Computed density of states near the Fermi level and defect formation energy for point defects in crystals that contain carbon

Calculated with r2SCAN in VASP, the density of states near the Fermi level and defect formation energy of 14 point defects in crystals that contain carbon are collected in the table below.

```
crystal     crystal structure                                      defect  DOS within 0.4 eV of the Fermi level (states/eV per atom)  defect formation energy (eV)
HfTi5W2C8                C2/m  Ti vacancy (site 1 of 3), cell of 31 atoms                                                      0.262                         7.079
TiMo3CN3                 P3m1  Mo vacancy (site 2 of 3), cell of 31 atoms                                                      0.425                         4.244
Ta2NbVC4                 Pmm2                 V vacancy, cell of 31 atoms                                                      0.348                         3.841
Si3C                     P3m1   C vacancy (site 1 of 2), cell of 31 atoms                                                      0.136                         3.416
V2AlC                P6_3/mmc                Al vacancy, cell of 31 atoms                                                      0.603                         3.156
Ta4Nb4CN3                P3m1   N vacancy (site 1 of 3), cell of 47 atoms                                                      0.460                         3.011
GeSn4C3                   R3m            C interstitial, cell of 33 atoms                                                      0.144                         2.417
TiNbCN                    R3m                 N vacancy, cell of 27 atoms                                                      0.360                         2.288
WMoSiC                   P3m1                 C vacancy, cell of 35 atoms                                                      0.470                         1.806
Hf2Ti4C3N3                 Cm   C vacancy (site 3 of 3), cell of 23 atoms                                                      0.324                         1.588
ZrTaC2                   R-3m            H interstitial, cell of 29 atoms                                                      0.258                         1.449
TiNbC2                   R-3m                 C vacancy, cell of 27 atoms                                                      0.277                         0.554
MoSiC2                  P-4m2         Si-on-Mo antisite, cell of 32 atoms                                                      0.595                        -1.786
Si4Sn3C3                  R3m   C vacancy (site 3 of 3), cell of 29 atoms                                                      0.181                        -2.078
```

Among these crystals, the Al vacancy in V2AlC has the highest density of states near the Fermi level, at 0.603 states/eV per atom, while the C vacancy in Si3C has the lowest, at 0.136 states/eV per atom. The density of states near the Fermi level gives no clear indication of the defect formation energy here. With a density of states near the Fermi level of 0.262 states/eV per atom for the Ti vacancy in HfTi5W2C8 and 0.258 states/eV per atom for the H interstitial in ZrTaC2, the two are almost alike in this respect, while their defect formation energies of 7.079 eV and 1.449 eV differ clearly.